Films with (010) faces that contain phosphorus: minimum direct gap and electron affinity

For 11 films with (010) faces that contain phosphorus, the minimum direct gap and electron affinity were calculated with r2SCAN, using VASP. The results are collected in the table that follows. The crystal structures used here had previously been relaxed with PBE.

```
crystal          crystal structure    film  minimum direct gap (eV)  electron affinity (eV)
Al3AsP2(010)                  Imm2   5.9 Å                      0.9                     5.1
RuP4(010)                      P-1  13.2 Å                      0.5                     5.1
AlGaInP3(010)                 Imm2   6.0 Å                      1.1                     4.8
TaPO(010)                   P2_1/c   5.7 Å                      0.4                     4.7
Al6SbAs4P(010)                  Cm  18.4 Å                      1.5                     4.3
Al5SbAs3P(010)                Imm2   8.2 Å                      1.5                     4.2
Al4InAs2P3(010)                 Cm   8.0 Å                      1.8                     4.1
AlGa2InP4(010)                  Cm   9.9 Å                      2.0                     3.9
AlIn2AsP2(010)                Imm2  12.4 Å                      1.6                     3.8
Ga3In2P5(010)                   Cm   4.0 Å                      2.3                     3.6
AlIn2As2P(010)                  Cm   4.2 Å                      2.1                     3.5
```

The largest minimum direct gap in the table belongs to Ga3In2P5(010) (2.3 eV), the smallest to TaPO(010) (0.4 eV). Crystals with a larger minimum direct gap tend, on the whole, to have a smaller electron affinity. The tendency does not hold everywhere. For Al3AsP2(010), the minimum direct gap is 0.9 eV, above the 0.4 eV of TaPO(010), but the electron affinity of Al3AsP2(010), 5.1 eV, is larger than that of TaPO(010), 4.7 eV.